The table lists 8 crystals that contain magnesium with their Poisson's ratio, formation energy, elastic constant C44 and elastic constant C12. We calculate all values with PBEsol+D3(BJ) in SIESTA.

```
crystal,structure,Poisson's ratio,formation energy (eV/atom),C44 (GPa),C12 (GPa)
MgO,rock salt,0.1657,-2.953,154.88,81.6
Ca2MgO3,P-3m1,0.2188,-3.161,99.77,76.9
Mg4CdSe3S2,I-4m2,0.3753,-1.174,22.63,36.9
MgCd4Se5,I-4m2,0.3839,-0.629,20.60,38.1
Mg2HgTe2Se,I-4m2,0.3841,-0.633,15.59,34.5
MgCd3Se2S2,R3m,0.3871,-0.764,12.35,50.1
MgHg3Se2S2,R3m,0.4207,-0.523,8.39,53.9
Mg4CdTeS4,R3m,0.4477,-1.203,1.35,48.7
```

The elastic constant C44 ranges from 1.35 GPa for Mg4CdTeS4 to 154.88 GPa for MgO. Rank the crystals by Poisson's ratio. The ranking by elastic constant C44 is the same list read backwards. The 5 crystals that contain selenium have a mean elastic constant C44 of 15.91 GPa. The others have a mean of 85.33 GPa.